Work function, density of states near the Fermi level and net spin moment per atom of films with (110) faces that contain nickel

For 10 films with (110) faces that contain nickel, the work function, density of states near the Fermi level and net spin moment per atom were calculated at the PBEsol level using VASP 6.6.1. The results are collected in the following table.

| crystal | crystal structure | film | work function (eV) | DOS within 0.2 eV of the Fermi level (states/eV per atom) | net moment per atom (μB) |
|---|---|---|---|---|---|
| Ni3Pd(110) | – | 8 Å, Pd at the surface | 5.2 | 1.74 | 0.6 |
| Ni2Pt(110) | I4/mmm | 9.3 Å | 5.3 | 1.61 | 0.6 |
| FeCo2Ni(110) | P4/mmm | 5.2 Å | 4.8 | 1.39 | 1.7 |
| CoNiPd2(110) | Pmm2 | 6.4 Å | 5.2 | 1.34 | 0.9 |
| FeCoNi(110) | I4mm | 3.5 Å | 4.7 | 1.28 | 1.8 |
| Fe2Ni2Ru(110) | – | 8 Å, Ru at the surface | 4.8 | 1.13 | 1.4 |
| Fe2Co3Ni(110) | Pmm2 | 8.1 Å | 5.1 | 1.12 | 1.8 |
| Fe3Ni2(110) | C2/m | 7.5 Å | 4.5 | 1.11 | 1.9 |
| AlFeCoNi(110) | – | 8 Å, Fe at the surface | 4.9 | 0.63 | 1.0 |
| VNi2SiGe2(110) | – | 8 Å, V at the surface | 4.4 | 0.61 | 0.3 |

In general, the larger the work function, the higher the density of states near the Fermi level, although the trend is not strict. The trend does not hold for every pair. AlFeCoNi(110) has the larger work function (4.9 eV against 4.7 eV), yet its density of states near the Fermi level is lower than that of FeCoNi(110) (0.63 states/eV per atom against 1.28 states/eV per atom).

The tendency fails for Fe2Co3Ni(110) and FeCo2Ni(110) too. Although the work function of Fe2Co3Ni(110), 5.1 eV, is larger than that of FeCo2Ni(110), 4.8 eV, the density of states near the Fermi level of Fe2Co3Ni(110), 1.12 states/eV per atom, is lower than that of FeCo2Ni(110), 1.39 states/eV per atom. Reading down the work function column, the largest value is that of Ni2Pt(110), 5.3 eV, and the smallest value is that of VNi2SiGe2(110), 4.4 eV.